Calculated values of mean nearest-neighbour distance, density and formation energy for 10 crystals of space group R3m follow. Method: PBEsol, program: unnamed code.

| crystal | mean nearest-neighbour distance (Å) | density (g/cm³) | formation energy (eV/atom) |
|---|---|---|---|
| Ge4PbC5 | 1.989 | 7.1 | 0.6804 |
| TlBAsP | 2.149 | 6.8 | 0.3506 |
| SiGe3PbC5 | 1.968 | 6.7 | 0.5816 |
| ZnBiAsSe | 2.531 | 6.2 | -0.1983 |
| Ga2In3As5 | 2.524 | 5.5 | -0.2148 |
| AlGa2InSb4 | 2.670 | 5.3 | -0.0919 |
| LaB3C3 | 1.680 | 5.0 | -0.1072 |
| BaMgTi2O6 | 1.957 | 4.8 | -2.9618 |
| Si2GeSn | 2.446 | 4.3 | 0.1148 |
| Al5As2P2N | 2.247 | 3.1 | -0.4612 |

The formation energy ranges from -2.9618 eV/atom for BaMgTi2O6 to 0.6804 eV/atom for Ge4PbC5. Where the density is higher, the formation energy is usually higher too. Ga2In3As5 and Si2GeSn go against this: Ga2In3As5 has the higher density (5.5 g/cm³ against 4.3 g/cm³), yet its formation energy is lower, -0.2148 eV/atom against 0.1148 eV/atom. The 3 crystals that contain germanium have a mean formation energy of 0.4589 eV/atom, the others one of -0.5264 eV/atom.